# Shear modulus, band gap and density in crystals that contain hydrogen, calculated values

Each row gives one of 18 crystals that contain hydrogen, with the shear modulus, band gap and density calculated with PBEsol in Quantum ESPRESSO 7.5.

\begin{tabular}{lrrrr}
\hline
crystal & structure & shear modulus (GPa) & band gap (eV) & density (g/cm³) \\
\hline
CsRb3H4 & Pm-3m & 8.5 & 2.3 & 2.98 \\
K2PtH6 & Fm-3m & 9.5 & 3.8 & 3.58 \\
Cs5KTe2H2 & I4/mmm & 9.9 & 1.9 & 4.29 \\
NaHO & P2\_1/m & 13.2 & 3.0 & 2.12 \\
NaHO & Cmcm & 14.4 & 3.0 & 2.11 \\
KNa3H4 & Pm-3m & 16.4 & 2.8 & 1.45 \\
NaHO & Pbcm & 18.7 & 3.4 & 2.31 \\
LiH & P6\_3/mmc & 19.8 & 1.5 & 0.72 \\
BeH2 & P3\_121 & 25.3 & 5.1 & 0.84 \\
SrH2 & Pnma & 26.0 & 2.9 & 3.48 \\
Zr3TiH8 & I4/mmm & 29.8 & 0.0 & 5.39 \\
MgH2 & Pnma & 32.3 & 1.7 & 1.79 \\
MgH2 & rutile & 32.6 & 3.5 & 1.45 \\
Ca2HN & R-3m & 40.9 & 2.0 & 2.54 \\
BaSr2Al3Si3H3 & R3 & 42.2 & 0.5 & 3.49 \\
CaGaGeH & P3m1 & 43.3 & 0.3 & 4.52 \\
LiSrH3 & cubic perovskite & 50.6 & 1.6 & 3.07 \\
AlHO2 & Pmn2\_1 & 152.2 & 6.0 & 3.55 \\
\hline
\end{tabular}

The shear modulus does not follow the band gap in any clear way here. The shear modulus ranges from 8.5 GPa for CsRb3H4 to 152.2 GPa for AlHO2.

With PBEsol, calculated band gaps tend to fall short of measured ones.